### Results for crystals of 5 elements: mean nearest-neighbour distance and density

Listed below are the mean nearest-neighbour distance and density of 14 crystals of 5 elements, as calculated with MACE-MPA-0 using MACE.

| crystal | structure | mean nearest-neighbour distance (Å) | density (g/cm³) |
|---|---|---|---|
| AlGa2InPN3 | Cm | 2.0323 | 5.1 |
| AlGaIn2AsN3 | P3m1 | 2.0589 | 5.7 |
| YSc3In2P5N | C2/m | 2.4811 | 4.5 |
| Li4Sc2BiSbS8 | P-1 | 2.6375 | 3.7 |
| AlGaIn2Sb3As | Amm2 | 2.6561 | 5.1 |
| NdTaZnPbO6 | F-43m | 2.1671 | 8.7 |
| NaAlGaAgO4 | P-3m1 | 2.0234 | 5.0 |
| CdCu2SiTe3Se | Cm | 2.5142 | 5.5 |
| ScHfV2Al4Sb4 | C222 | 2.8140 | 6.6 |
| AlGa3AsPN2 | Cm | 2.0924 | 4.8 |
| MgGaInSnN4 | Pm | 2.0428 | 5.6 |
| SrHfTiPbO6 | Pmmm | 2.1669 | 7.7 |
| Hf2NbCr2MoN6 | Amm2 | 2.0814 | 9.5 |
| ZrHfSi4Sn2O16 | P-4m2 | 1.7251 | 5.5 |

Of the crystals listed, ScHfV2Al4Sb4 has the largest mean nearest-neighbour distance (2.8140 Å) and ZrHfSi4Sn2O16 the smallest mean nearest-neighbour distance (1.7251 Å). When the crystals are compared by mean nearest-neighbour distance, no consistent trend in the density is observed. For AlGaIn2AsN3 and Hf2NbCr2MoN6, nearly identical mean nearest-neighbour distances (2.0589 Å vs 2.0814 Å) are accompanied by distinctly different densities (5.7 g/cm³ vs 9.5 g/cm³).